### Computed minimum direct gap, density, volume per atom and effective electron mass for crystals that contain tin

Listed below are minimum direct gap, density, volume per atom and effective electron mass of 9 crystals that contain tin. Every value was calculated with LDA using VASP 6.6.1.

```
crystal     structure  minimum direct gap (eV)  density (g/cm³)  volume per atom (Å³)  electron mass (mₑ)
SrCaSn2O6      P4/mmm                     1.92            5.949                12.872               0.228
HfGe2SnO8       I-4m2                     2.49            6.919                11.409               0.301
Sn3Se2S4         P3m1                     1.04            5.221                22.698               0.305
Si5Ge2SnC4         R3                     0.71            4.432                14.127               0.355
Ba2ZrSnO6      P4/mmm                     3.77            6.849                14.077               0.402
Sc2GeSnO7          Cm                     3.66            4.586                12.944               0.510
Si3SnO8            P3                     3.45            2.665                17.182               0.729
HfSnO4             Cc                     3.82            3.467                28.832               0.957
Zn4CdSnO6          R3                     1.63            6.390                12.747               1.358
```

Of the crystals in the table, HfSnO4 has the largest volume per atom, 28.832 Å³, and HfGe2SnO8 the smallest volume per atom, 11.409 Å³. A tendency is clear: where the density is higher, the volume per atom is mostly smaller. Compare Sn3Se2S4 with Si5Ge2SnC4: Sn3Se2S4 has the higher density, 5.221 g/cm³ against 4.432 g/cm³, and still its volume per atom (22.698 Å³) is larger than that of Si5Ge2SnC4 (14.127 Å³). Comparing mean atomic masses, 71.37 u for Sn3Se2S4 and 37.70 u for Si5Ge2SnC4, shows why Sn3Se2S4 is the denser crystal despite its larger volume per atom. Density is mean atomic mass divided by volume per atom, and here the mass difference wins. Likewise, Ba2ZrSnO6 has a higher density than SrCaSn2O6 (6.849 g/cm³ vs. 5.949 g/cm³), and still the volume per atom of Ba2ZrSnO6, 14.077 Å³, is larger than that of SrCaSn2O6, 12.872 Å³. In Ba2ZrSnO6 the atoms take up more room than in SrCaSn2O6, yet Ba2ZrSnO6 is denser. The heavier average atom accounts for this: 58.06 u for Ba2ZrSnO6 against 46.11 u for SrCaSn2O6, and density is mean atomic mass over volume per atom. The 3 crystals that contain germanium have a mean volume per atom of 12.827 Å³, the others one of 18.068 Å³.